## Calculated volume per atom and density of states near the Fermi level for crystals of space group R3m

The volume per atom and density of states near the Fermi level of 8 crystals of space group R3m follow. They were calculated with the unnamed code, using PBE.

```
crystal,volume per atom (Å³),DOS within 0.2 eV of the Fermi level (states/eV per atom)
Zr2HfNb2N5,11.5,0.4
ZrHfCN,12.4,0.2
In2CO,17.1,0.2
HfTi2Ta2Si5,17.3,0.6
CrCd2NiPt2,19.6,1.0
ZnRuBiP,20.1,0.5
LaZnGaPt,21.9,0.6
CaSiGe,23.4,0.2
```

In2CO and HfTi2Ta2Si5 have nearly the same volume per atom: 17.1 Å³ and 17.3 Å³. Their density of states near the Fermi level differs clearly: 0.2 states/eV per atom and 0.6 states/eV per atom. In this table the volume per atom and the density of states near the Fermi level show no clear relation.